**Ionisation energy, electron affinity and band gap across films with (001) faces**

I ran revPBE calculations in GPAW 26.7.0 on 9 films with (001) faces, and the table below collects their ionisation energy, electron affinity and band gap. The geometries come from an earlier relaxation with PBEsol.

| crystal | crystal structure | film | ionisation energy (eV) | electron affinity (eV) | band gap (eV) |
|---|---|---|---|---|---|
| Cd2As3I(001) | C2/c | 7.8 Å | 4.62 | 4.23 | 0.4 |
| Sc3In2N5(001) | – | 11 Å, In at the surface | 3.83 | 3.59 | 0.2 |
| Al3In2N5(001) | – | 10 Å, In at the surface | 1.88 | 1.60 | 0.3 |
| SnTe(001) | rock salt | 9.4 Å | 3.93 | 3.59 | 0.3 |
| Sc2Al3N5(001) | – | 10 Å, Sc at the surface | 2.28 | 1.81 | 0.5 |
| ZrO2(001) | P2_1/c | 7.8 Å | 6.98 | 3.01 | 4.0 |
| PbS(001) | rock salt | 11.8 Å | 4.25 | 2.97 | 1.3 |
| Sc3Al2N5(001) | – | 11 Å, Al at the surface | 5.23 | 4.93 | 0.3 |
| Ga2O3(001) | C2/m | 11.3 Å | 6.72 | 5.53 | 1.2 |

Of all entries, Ga2O3(001) shows the largest electron affinity, 5.53 eV. At the other end is Al3In2N5(001), with 1.60 eV. Where the ionisation energy is higher, the electron affinity is usually larger too. ZrO2(001) and Cd2As3I(001) do not fit the tendency. With 6.98 eV against 4.62 eV, ZrO2(001) has the higher ionisation energy, while its electron affinity of 3.01 eV is smaller than the 4.23 eV of Cd2As3I(001).